The table below gives the electron affinity and band gap of 15 films with (100) faces that contain oxygen. All values were obtained from HSE06@PBE calculations carried out in GPAW 26.7.0. The geometries were taken from earlier relaxations performed with PBEsol.

| crystal | crystal structure | film | electron affinity (eV) | band gap (eV) |
|---|---|---|---|---|
| GeO2(100) | P4_2/mnm | 6.6 Å | 5.88 | 3.923 |
| SnSiO4(100) | Pmn2_1 | 7.4 Å | 5.61 | 2.239 |
| ZnCdO2(100) | Pmn2_1 | 10.2 Å | 5.01 | 2.159 |
| ZnSiO3(100) | C2/m | 11.8 Å | 4.47 | 3.313 |
| TaNO(100) | C2/m | 6.2 Å | 4.31 | 3.834 |
| MgTa2O6(100) | P4_2/mnm | 9.5 Å | 4.08 | 5.230 |
| Li2SnO3(100) | Cmc2_1 | 15.1 Å | 3.64 | 3.846 |
| NbGaO4(100) | I-4m2 | 7.6 Å | 3.50 | 4.907 |
| YTaO4(100) | P2_1 | 15.3 Å | 3.20 | 4.788 |
| MgZnO2(100) | Pmn2_1 | 4.9 Å | 3.15 | 3.975 |
| HfSiO4(100) | Pmn2_1 | 4.5 Å | 3.01 | 4.685 |
| MgSiO3(100) | C2/m | 20.7 Å | 2.82 | 5.113 |
| ZrSiO4(100) | I-4m2 | 9.3 Å | 2.22 | 4.420 |
| ZrHfO4(100) | I-4m2 | 8.0 Å | 2.05 | 5.923 |
| Li2GeO3(100) | Cmc2_1 | 9.6 Å | 2.00 | 5.571 |

- In general, the electron affinity tends to be smaller where the band gap is larger.
- MgTa2O6(100) and ZrSiO4(100) depart from this pattern: with 5.230 eV against 4.420 eV, MgTa2O6(100) has the larger band gap, yet its electron affinity of 4.08 eV is larger than the 2.22 eV found for ZrSiO4(100).
- Values of the electron affinity range from 2.00 eV for Li2GeO3(100) to 5.88 eV for GeO2(100).
- With band gaps of 3.923 eV and 3.975 eV, GeO2(100) and MgZnO2(100) are nearly matched, but the electron affinity of GeO2(100) is 5.88 eV and that of MgZnO2(100) is 3.15 eV.